We calculate the minimum direct gap and volume per atom of 8 crystals of space group C2/c that contain oxygen with PBEsol, using Quantum ESPRESSO, and collect the results in the table below.

```
crystal    minimum direct gap (eV)  volume per atom (Å³)
ScTaO4                       3.819                10.869
NaLiV2O6                     3.194                13.500
CaSn2O5                      1.623                13.980
Ga2O3                        2.674                12.944
NaScSi2O6                    5.303                11.372
In2O3                        1.305                17.358
Al2O3                        4.585                11.704
FeSbO2F2                     0.704                13.132
```

Most crystals that have a larger volume per atom show a smaller minimum direct gap. Compare CaSn2O5 with FeSbO2F2: CaSn2O5 has the larger volume per atom, 13.980 Å³ against 13.132 Å³, while its minimum direct gap of 1.623 eV is larger than the 0.704 eV of FeSbO2F2.

At the top of the range for minimum direct gap stands NaScSi2O6 with 5.303 eV. At the bottom stands FeSbO2F2 with 0.704 eV. Going down a group in the series Al2O3 4.585 eV, Ga2O3 2.674 eV, In2O3 1.305 eV, the minimum direct gap decreases at every step.